The table lists the density of states near the Fermi level, Fermi velocity and elastic constant C11 of 10 crystals of two elements. All values were calculated with LDA in CP2K.

```
crystal               DOS within 0.2 eV of the Fermi level (states/eV per atom)  mean Fermi velocity (×10⁵ m/s)  C11 (GPa)
Si3Sn (R-3m)                                                              0.502                           7.811      154.1
CoBi (NiAs type)                                                          0.858                           3.992      193.2
Zn2Ge (antifluorite)                                                      0.203                          10.694       89.1
GePb2 (fluorite)                                                          0.321                           8.439       61.2
YTe (rock salt)                                                           0.529                           8.371      194.2
Al2Co (antifluorite)                                                      0.604                           5.800      213.9
CoSi2 (fluorite)                                                          0.333                           7.623      269.3
ZnAg (CsCl type)                                                          0.235                          14.947      136.9
FeCo (WC type)                                                            1.664                           2.646      587.3
GeSe2 (CdI2 type)                                                         0.287                           3.419      119.0
```

Of all the crystals, FeCo has the highest elastic constant C11. It is 587.3 GPa. At the other end stands GePb2, with 61.2 GPa. Sort the crystals by elastic constant C11. The density of states near the Fermi level then mostly grows as well. So a higher elastic constant C11 tends to mean a higher density of states near the Fermi level. Not every pair follows the trend. Take CoSi2 and CoBi, with an elastic constant C11 of 269.3 GPa and 193.2 GPa. The density of states near the Fermi level values are 0.333 states/eV per atom and 0.858 states/eV per atom. So the density of states near the Fermi level of CoSi2 is lower, against the trend. Take the 4 crystals that contain cobalt. Their elastic constant C11 is 315.9 GPa on average. The remaining crystals average 125.8 GPa.